### Density of states near the Fermi level and work function computed for films that contain molybdenum

The following data cover 12 films that contain molybdenum. For each crystal they give the density of states near the Fermi level and work function, calculated with PBE in Quantum ESPRESSO 7.5. The crystal structures were relaxed beforehand with PBEsol.

| crystal | crystal structure | film | DOS within 0.2 eV of the Fermi level (states/eV per atom) | work function (eV) |
|---|---|---|---|---|
| CoIrMo2(101) | – | 8 Å, Ir at the surface | 1.0 | 5.172 |
| Ni3Pt2Mo5(101) | – | 11 Å, Pt at the surface | 1.0 | 5.034 |
| CoMo(101) | – | 8 Å, Co at the surface | 1.3 | 4.915 |
| MoC(110) | zinc blende | 11.5 Å | 0.5 | 4.848 |
| NiMo(101) | P4/mmm | 12.8 Å | 1.0 | 4.835 |
| MoP2(010) | Cmc2_1 | 22.3 Å | 0.2 | 4.797 |
| TaW2Mo(010) | – | 9 Å, Ta at the surface | 0.7 | 4.758 |
| RuW2Mo(010) | – | 9 Å, Ru at the surface | 1.1 | 4.741 |
| MoP(11-20) | WC type | 9.6 Å | 0.9 | 4.522 |
| TiMoSi2(100) | Pmn2_1 | 3.9 Å | 0.9 | 4.447 |
| Ta3W5Mo2(100) | – | 8 Å, Mo at the surface | 1.2 | 4.013 |
| NaMoSO(11-20) | R3m | 7.6 Å | 0.4 | 2.713 |

The density of states near the Fermi level ranges from 0.2 states/eV per atom for MoP2(010) to 1.3 states/eV per atom for CoMo(101). Within this table, the work function and the density of states near the Fermi level show no evident correlation.